# Results on substitution energy and change in volume per atom for point defects in crystals that contain sulfur

Calculations with VASP at the r2SCAN level have now been completed for 10 point defects in crystals that contain sulfur, and the table gives their substitution energy and change in volume per atom.

```json
[
  {"crystal": "BaNa2S2", "crystal structure": "P-3m1", "defect": "As-doped, cell of 30 atoms", "substitution energy (eV)": 3.38, "change in volume (%)": 1.58},
  {"crystal": "MgCd5S6", "crystal structure": "P3m1", "defect": "As-doped, cell of 36 atoms", "substitution energy (eV)": 2.53, "change in volume (%)": 0.60},
  {"crystal": "TlBiSeS", "crystal structure": "R3m", "defect": "Pt-doped, cell of 28 atoms", "substitution energy (eV)": 2.05, "change in volume (%)": -1.75},
  {"crystal": "MgCdS2", "crystal structure": "P3m1", "defect": "Te-doped, cell of 36 atoms", "substitution energy (eV)": 1.21, "change in volume (%)": 2.12},
  {"crystal": "MgCd2S3", "crystal structure": "P6_3mc", "defect": "In-doped, cell of 36 atoms", "substitution energy (eV)": 1.19, "change in volume (%)": 1.01},
  {"crystal": "Cu2ZnSnS4", "crystal structure": "I-4", "defect": "Rh-doped, cell of 32 atoms", "substitution energy (eV)": 1.16, "change in volume (%)": -0.33},
  {"crystal": "Zr2CS", "crystal structure": "P6_3/mmc", "defect": "Ti-doped, cell of 32 atoms", "substitution energy (eV)": 0.57, "change in volume (%)": -1.06},
  {"crystal": "Cd2HgTeS2", "crystal structure": "P3m1", "defect": "Cl-doped, cell of 24 atoms", "substitution energy (eV)": 0.27, "change in volume (%)": 3.27},
  {"crystal": "ZrSiS", "crystal structure": "P4/nmm", "defect": "As-doped, cell of 24 atoms", "substitution energy (eV)": 0.12, "change in volume (%)": 0.52},
  {"crystal": "Y2CS", "crystal structure": "R-3m", "defect": "N-doped, cell of 28 atoms", "substitution energy (eV)": -2.71, "change in volume (%)": -1.20}
]
```

As far as this table goes, knowing the substitution energy says little about the change in volume per atom. Among these crystals, As-doped BaNa2S2 has the highest substitution energy (3.38 eV) and N-doped Y2CS the lowest (-2.71 eV).